Crystals of three elements: transverse speed of sound, maximum zone-centre phonon frequency without LO shift and volume per atom

All 14 crystals of three elements in the table were run through LAMMPS with EAM to obtain their transverse speed of sound, maximum zone-centre phonon frequency without LO shift and volume per atom.

```
crystal,structure,transverse speed of sound (km/s),"max. phonon at Γ, no LO shift (cm⁻¹)",volume per atom (Å³)
Co3Ni3Cu2,P4mm,2.85,310.1,11.20
CoNiCu2,R-3m,2.76,302.6,11.38
Fe6Co5Pt,Pmmm,2.72,316.9,11.41
Fe2Co3Ni3,P4mm,2.65,310.1,11.18
Fe2Ni9Pt,Cmmm,2.64,312.0,11.11
FeCoPd,P3m1,2.34,260.3,12.70
Fe2Pd9Pt,P4/mmm,2.20,224.2,14.22
TaCoCu,Cmcm,2.16,389.6,13.15
Ni2PdPt,P4mm,2.06,270.7,12.79
CoCu2Pt,Pmmm,1.98,281.8,11.90
ZrCu2Pd,P4/mmm,1.95,261.7,14.91
Fe2Ni3Pt3,P4mm,1.89,285.1,12.21
CoNiPt2,Pmm2,1.84,252.3,12.81
AlCuPt2,P3m1,1.83,277.4,14.27
```

There is a general tendency for a larger volume per atom to come with a lower transverse speed of sound. An exception is Fe2Pd9Pt against Fe2Ni3Pt3. Its volume per atom is larger (14.22 Å³ against 12.21 Å³), yet its transverse speed of sound is higher (2.20 km/s against 1.89 km/s). Looking down the volume per atom column, the values run from 11.11 Å³ for Fe2Ni9Pt to 14.91 Å³ for ZrCu2Pd. Among the 4 crystals that contain palladium, the mean volume per atom comes to 13.65 Å³, while the others have a mean of 12.06 Å³. The volume per atom of FeCoPd is 12.70 Å³, close to the 12.81 Å³ of CoNiPt2, yet the transverse speed of sound is 2.34 km/s for one and 1.84 km/s for the other.